Computed effective electron mass, mean nearest-neighbour distance and formation energy for crystals that contain zinc

The table lists the effective electron mass, mean nearest-neighbour distance and formation energy of 12 crystals that contain zinc, calculated with PBEsol in VASP.

| crystal | structure | electron mass (mₑ) | mean nearest-neighbour distance (Å) | formation energy (eV/atom) |
|---|---|---|---|---|
| Li4MgZn3As4 | P-43m | 0.1 | 2.5615 | -0.548 |
| Zn3CdTe2Se2 | Pm | 0.1 | 2.5106 | -0.495 |
| Mg3Zn2Cd5Se4S6 | P1 | 0.1 | 2.4469 | -0.834 |
| Zn3Hg2SeS4 | I-4m2 | 0.1 | 2.4083 | -0.534 |
| CaZn3S4 | P3m1 | 0.2 | 2.3571 | -1.010 |
| Zn2CdS3 | Cmc2_1 | 0.2 | 2.3551 | -0.746 |
| Zn3SeS2 | P3m1 | 0.1 | 2.3373 | -0.754 |
| Zn5HgS6 | Pm | 0.1 | 2.3331 | -0.693 |
| CaZnO2 | P-4m2 | 0.3 | 2.0653 | -2.139 |
| MgZnCdO3 | P1 | 0.2 | 2.0057 | -1.727 |
| ZnAlInO4 | R3m | 0.3 | 1.9713 | -2.127 |
| Zn4AlGaO7 | P6_3/mmc | 0.2 | 1.9390 | -1.870 |

Of all entries, Li4MgZn3As4 has the largest mean nearest-neighbour distance (2.5615 Å) and Zn4AlGaO7 the smallest mean nearest-neighbour distance (1.9390 Å). Crystals with a higher formation energy tend to have a larger mean nearest-neighbour distance. Zn5HgS6 and Mg3Zn2Cd5Se4S6 are one exception to this tendency: Zn5HgS6 has the higher formation energy (-0.693 eV/atom against -0.834 eV/atom), yet its mean nearest-neighbour distance is smaller (2.3331 Å against 2.4469 Å). Zn3SeS2 and CaZn3S4 also depart from the tendency. Although Zn3SeS2 has the higher formation energy of the two (-0.754 eV/atom against -1.010 eV/atom), its mean nearest-neighbour distance of 2.3373 Å is smaller than the 2.3571 Å found for CaZn3S4.